## The volume per atom and band gap of crystals of space group Cc

Each of the 12 crystals of space group Cc in this table comes with its volume per atom and band gap, as calculated with r2SCAN in the unnamed plane-wave code.

| crystal | volume per atom (Å³) | band gap (eV) |
|---|---|---|
| PdPt3Si4 | 14.990 | 0.00 |
| Ca2MgN2 | 16.114 | 1.38 |
| Ge2SiN4 | 10.671 | 3.17 |
| SiGe5N8 | 12.021 | 3.29 |
| HfSiN2O | 15.112 | 4.16 |
| Ni2BC | 8.054 | 0.00 |
| TiSiN2O | 14.047 | 2.84 |
| LaPd3I2N2 | 23.703 | 0.00 |
| Si2Ge3Sn | 23.469 | 0.72 |
| BeCd2Se3 | 24.235 | 1.78 |
| ZrSiN2O | 15.372 | 3.81 |
| MgZn3Se4 | 23.621 | 2.16 |

Swap one element for the next one down its group, and the band gap goes up every time: TiSiN2O 2.84 eV, ZrSiN2O 3.81 eV, HfSiN2O 4.16 eV. Knowing the volume per atom of a crystal here tells you little about its band gap. With 23.703 Å³ and 23.621 Å³, LaPd3I2N2 and MgZn3Se4 are almost twins in volume per atom. Their band gap is another matter: 0.00 eV for LaPd3I2N2, 2.16 eV for MgZn3Se4.